The table below lists the densities of states near the Fermi level of 7 crystals of three elements, calculated with PBE in Quantum ESPRESSO 7.5. All structures used here had first been relaxed with PBEsol. The mean atomic mass is included for comparison. It follows from the formula and was not calculated.

```
crystal   structure  DOS within 0.2 eV of the Fermi level (states/eV per atom)  mean atomic mass (u)
Zr2NbN3       P-3m1                                                      0.378                  52.9
Sr2MoO4      I4/mmm                                                      0.351                  47.9
CrRuAs2      Pmc2_1                                                      0.677                  75.7
MgVAs          Fmm2                                                      0.957                  50.1
La2MgNi2     P4/mbm                                                      0.760                  83.9
HfNb3N4       Pm-3m                                                      0.433                  64.2
Al3InAu2       Fmm2                                                      0.353                  98.3
```

Among these crystals, MgVAs has the highest density of states near the Fermi level, at 0.957 states/eV per atom, and Sr2MoO4 the lowest, at 0.351 states/eV per atom. The mean atomic mass does not follow the density of states near the Fermi level in any clear way here. Sr2MoO4 and Al3InAu2 differ little in density of states near the Fermi level (0.351 states/eV per atom and 0.353 states/eV per atom) but clearly in mean atomic mass (47.9 u and 98.3 u).